Formation energy and maximum atomic spin moment of crystals of three elements

Using PBEsol in VASP, we computed the formation energy and maximum atomic spin moment of 7 crystals of three elements. The table summarizes what came out. Unlike the other columns, the mean atomic mass needs no calculation, since the formula alone determines it.

```
crystal,formation energy (eV/atom),max. spin moment of an atom (μB),mean atomic mass (u)
Al2CoCu3 (R-3m),0.21,0.8,50.6
FeCo2Pd (P2_1/m),0.08,2.6,70.0
HfCoPt6 (P4/mmm),-0.56,2.1,176.0
MnCrB4 (Pmmm),-0.34,1.9,25.0
YCo4Ni (Cmmm),-0.13,1.5,63.9
Fe2As2O7 (C2/m),-1.15,3.6,34.0
Ni2CuAg (Amm2),0.18,0.2,72.2
```

The table shows an inverse tendency between formation energy and maximum atomic spin moment. A higher formation energy mostly comes with a smaller maximum atomic spin moment. When FeCo2Pd and MnCrB4 are compared, the tendency is reversed: FeCo2Pd has the higher formation energy, 0.08 eV/atom against -0.34 eV/atom, yet its maximum atomic spin moment is larger, 2.6 μB against 1.9 μB. The maximum atomic spin moment spans a range from 0.2 μB for Ni2CuAg up to 3.6 μB for Fe2As2O7.